Here we look at 14 point defects in crystals that contain tin. For each one, the table gives the density of states near the Fermi level and defect formation energy, calculated with PBE using GPAW.

```
crystal     crystal structure                                             defect  DOS within 0.4 eV of the Fermi level (states/eV per atom)  defect formation energy (eV)
Ge2Sn                   P-3m1                Ge-on-Sn antisite, cell of 24 atoms                                                       0.15                          -0.4
GeSn              zinc blende                  Li interstitial, cell of 33 atoms                                                       0.13                          -0.2
Si2Ge2SnC                Imm2                Ge-on-Sn antisite, cell of 30 atoms                                                       0.22                          -0.1
GeSn2C                  P-4m2                Sn-on-Ge antisite, cell of 32 atoms                                                       0.24                           0.7
Si3Ge5Sn2                 R3m         Si vacancy (site 1 of 3), cell of 29 atoms                                                       0.22                           0.7
SnGeSiC                  P3m1                Sn-on-Ge antisite, cell of 36 atoms                                                       0.11                           1.0
Si3GeSn2C4                 Cm  Ge-on-Si antisite (site 2 of 3), cell of 30 atoms                                                       0.16                           1.0
Pt2SnTe6                P-3m1                Sn-on-Pt antisite, cell of 36 atoms                                                       0.43                           1.0
SiGe4Sn3                 P3m1                  Sn interstitial, cell of 33 atoms                                                       0.24                           1.1
CaZrIn3Sn3               P4mm                  Sn interstitial, cell of 33 atoms                                                       0.52                           1.6
Ti2SnC               P6_3/mmc                       Sn vacancy, cell of 31 atoms                                                       0.56                           1.7
TaSnS2               P6_3/mmc                   C interstitial, cell of 33 atoms                                                       0.37                           3.0
ZrSnTe                 P4/nmm                  Zr interstitial, cell of 25 atoms                                                       0.52                           3.8
NbSnS2               P6_3/mmc                Sn-on-Nb antisite, cell of 32 atoms                                                       0.39                           5.1
```

- Among these crystals, the density of states near the Fermi level is highest for the Sn vacancy in Ti2SnC, where it reaches 0.56 states/eV per atom. It is lowest for the Sn-on-Ge antisite in SnGeSiC, at 0.11 states/eV per atom.
- In this table, a higher defect formation energy mostly comes with a higher density of states near the Fermi level. We should read this as a tendency, since not every pair of crystals follows it.
- One exception is given by the Sn-on-Ge antisite in SnGeSiC and the Ge-on-Sn antisite in Si2Ge2SnC, with values of defect formation energy of 1.0 eV and -0.1 eV and values of density of states near the Fermi level of 0.11 states/eV per atom and 0.22 states/eV per atom. Here the crystal with the higher defect formation energy, the Sn-on-Ge antisite in SnGeSiC, has the lower density of states near the Fermi level.
- A second exception appears when we compare the Sn-on-Nb antisite in NbSnS2 with the Sn vacancy in Ti2SnC. The defect formation energy of the Sn-on-Nb antisite in NbSnS2 is 5.1 eV, against 1.7 eV for the Sn vacancy in Ti2SnC, yet its density of states near the Fermi level of 0.39 states/eV per atom is lower than the 0.56 states/eV per atom of the Sn vacancy in Ti2SnC.
- It helps to compare groups. Among the 8 crystals that contain germanium, the density of states near the Fermi level averages 0.18 states/eV per atom, whereas the remaining crystals average 0.47 states/eV per atom.

All defects in this section are neutral. Their energies refer to atoms being exchanged with the pure elements.